Worked example: net spin moment per atom and band gap of crystals that contain sulfur

Consider 8 crystals that contain sulfur. For each of them, net spin moment per atom and band gap were calculated with r2SCAN, using VASP 6.6.1, and the results are collected in the table.

| crystal | net moment per atom (μB) | band gap (eV) |
|---|---|---|
| CoCu2SnS4 (Fmm2) | 0.000 | 0.5 |
| CsFeS2 (Immm) | 0.000 | 1.3 |
| MnS (R-3m) | 0.000 | 1.7 |
| Rb4MoS4 (P-43m) | 0.222 | 0.8 |
| CrGe2S3 (Immm) | 0.667 | 0.0 |
| MnCdS2 (P-3m1) | 1.250 | 1.1 |
| HoS (rock salt) | 1.798 | 0.0 |
| MnCrS2 (P4/mmm) | 2.237 | 0.0 |

Next, set net spin moment per atom against band gap. On the whole, the crystals with a larger net spin moment per atom are those with a smaller band gap. Compare MnCdS2 with CoCu2SnS4. With 1.250 μB against 0.000 μB, MnCdS2 has the larger net spin moment per atom, and still its band gap is larger: 1.1 eV against 0.5 eV.